## Calculated minimum direct gaps of crystals of space group R-3

The minimum direct gaps of the 13 crystals of space group R-3 in the following table are calculated values, obtained with MS2 as implemented in GPAW. Before these calculations, all structures were relaxed with PBEsol. The mean atomic mass listed in the table is not a result of the calculations but follows directly from the chemical formula.

| crystal | mean atomic mass (u) | minimum direct gap (eV) |
|---|---|---|
| MgSnO3 | 38.20 | 3.3 |
| Ga2O3 | 37.49 | 3.1 |
| AlGaO3 | 28.94 | 4.5 |
| LiSbF6 | 30.34 | 5.8 |
| LiTaF3 | 48.98 | 0.4 |
| LiVF3 | 22.98 | 3.0 |
| AlCoO3 | 26.78 | 2.7 |
| Al6TeO12 | 25.34 | 3.9 |
| CsSbF6 | 46.08 | 5.9 |
| RbSbF6 | 40.15 | 5.7 |
| CdSnO3 | 55.82 | 1.4 |
| Al6WO12 | 28.30 | 3.4 |
| SrSnO3 | 50.87 | 3.6 |

No consistent pattern links the mean atomic mass to the minimum direct gap among the crystals listed. At one end of the range stands CsSbF6, whose minimum direct gap of 5.9 eV is the largest in the table, and at the other end LiTaF3, with 0.4 eV. Taken separately, the 3 crystals that contain antimony average 5.8 eV in minimum direct gap, and the rest average 2.9 eV.